For 12 point defects in crystals that contain cadmium, the outward shift of the neighbours and maximum gap near the Fermi level listed here come from calculations with PBEsol, carried out in VASP.

| crystal | crystal structure | defect | mean outward shift of neighbours (Å) | max. gap near the Fermi level (eV) |
|---|---|---|---|---|
| BeCdSeS | Pmm2 | S vacancy, cell of 31 atoms | 0.522 | 1.9 |
| AlInCdO4 | R3m | In-on-Al antisite, cell of 28 atoms | 0.186 | 1.0 |
| KCdCl3 | cubic perovskite | Cd vacancy, cell of 39 atoms | 0.096 | 2.4 |
| CdPb3Te2Se2 | R-3m | Te-on-Se antisite, cell of 32 atoms | 0.092 | 0.4 |
| Mg3CdTeS3 | P3m1 | Cd-on-Mg antisite (next to 1 S and 3 Te), cell of 32 atoms | 0.056 | 0.7 |
| ZnCdSiO4 | I2_12_12_1 | Cd vacancy, cell of 27 atoms | 0.018 | 2.2 |
| Mg3CdH5F3 | Amm2 | H vacancy (site 2 of 2), cell of 23 atoms | -0.045 | 0.8 |
| Mg3Zn3Cd2Se8 | Cmm2 | Mg-on-Cd antisite (site 1 of 2), cell of 32 atoms | -0.056 | 1.5 |
| CdS | wurtzite | Cd vacancy, cell of 35 atoms | -0.121 | 1.2 |
| Zn3CdO4 | P3m1 | O vacancy (site 1 of 4), cell of 31 atoms | -0.141 | 1.2 |
| ZnBe2CdO4 | Pm | Zn-on-Cd antisite, cell of 32 atoms | -0.161 | 1.5 |
| Cd3HgSe4 | R3m | Se vacancy (site 1 of 4), cell of 31 atoms | -0.262 | 0.5 |

The outward shift of the neighbours and the maximum gap near the Fermi level show no clear connection in this table.